## Crystals that contain niobium, calculated densities

For 8 crystals that contain niobium, the densities were calculated with PBEsol in VASP. The values are given below. The column of mean atomic mass was obtained from the formula alone.

```
crystal            mean atomic mass (u)  density (g/cm³)
Ti3NbH8 (Pm-3m)                    20.4            4.726
BaCaNb2O6 (Pmm2)                   45.9            5.809
Nb5P6 (P6_3/mcm)                   59.1            5.987
Zr3NbO8 (Pmmm)                     41.2            6.423
Nb6P5C (P2/m)                      60.4            6.628
TaNbMo2Si4 (Pmmm)                  72.3            8.136
Hf2NbGeO8 (C2/m)                   54.2            8.787
NbWC (P4/nmm)                      96.3           12.411
```

Of all entries, the density is highest for NbWC, at 12.411 g/cm³, and lowest for Ti3NbH8, at 4.726 g/cm³. The density and the mean atomic mass tend to increase together.

An exception is Hf2NbGeO8: its density is higher than that of Nb6P5C (8.787 g/cm³ against 6.628 g/cm³), yet its mean atomic mass is lower (54.2 u against 60.4 u). Nb6P5C is less dense than Hf2NbGeO8 even though its atoms are heavier. The reason is the larger volume per atom of Nb6P5C, 15.1 Å³, compared with 10.2 Å³ for Hf2NbGeO8. Density is mean atomic mass over volume per atom.